A data brief on crystals of space group Pnma that contain copper: lattice parameters b

The lattice parameters b shown for the following 9 crystals of space group Pnma that contain copper were obtained by calculation, with PBEsol as the method and GPAW 26.7.0 as the code. The mean atomic mass is not a result of the calculations. It follows directly from the formula.

| crystal | b (Å) | mean atomic mass (u) |
|---|---|---|
| YCu | 4.4280 | 76.23 |
| TiCu | 4.1656 | 55.71 |
| Ca2Cu | 4.1257 | 47.90 |
| CuBiS2 | 3.8855 | 84.16 |
| MgCuP | 3.8207 | 39.61 |
| NaHfCuSe3 | 3.7955 | 83.66 |
| CuSbS2 | 3.7661 | 62.36 |
| CuAsS | 3.7650 | 56.84 |
| TaCuS3 | 3.4739 | 68.14 |

The largest lattice parameter b in the table belongs to YCu, at 4.4280 Å, and the smallest to TaCuS3, at 3.4739 Å. Across these entries, the mean atomic mass and the lattice parameter b vary without an evident pattern between them. The 4 crystals that contain sulfur have a mean lattice parameter b of 3.7226 Å, while the others have a mean of 4.0671 Å.